Calculations with PBEsol in SIESTA 5.4.2 were made for 8 point defects in crystals that contain phosphorus, and the change in volume per atom and maximum gap near the Fermi level obtained from them are listed below.

```
crystal    crystal structure                      defect  change in volume (%)  max. gap near the Fermi level (eV)
GaInP2                  P3m1  Cd-doped, cell of 36 atoms                  0.75                               0.703
CdP2                  Pna2_1                    12.5% Au                 −1.58                               1.280
SrLiIn3P4              P-43m                    8.33% Cd                 −0.14                               0.456
Cs2P3                   Fmmm   K-doped, cell of 30 atoms                 −1.10                               0.647
Ga3InP4                P-43m                    12.5% Si                  0.96                               0.534
LiMgP                  P-62m                    5.56% Te                  2.18                               0.225
Cu3PSe4               Pmn2_1  Si-doped, cell of 32 atoms                  0.03                               0.525
Al2B3PN4                Imm2                    16.7% Si                  4.15                               0.371
```

Among the crystals of the table, CdP2 with 12.5% Au had the largest maximum gap near the Fermi level, at 1.280 eV, and LiMgP with 5.56% Te the smallest, at 0.225 eV. Where the change in volume per atom was larger, the maximum gap near the Fermi level was mostly smaller. One exception was Cd-doped GaInP2: its change in volume per atom was larger than that of SrLiIn3P4 with 8.33% Cd (0.75 % against −0.14 %), yet its maximum gap near the Fermi level, 0.703 eV, was larger than the 0.456 eV of SrLiIn3P4 with 8.33% Cd.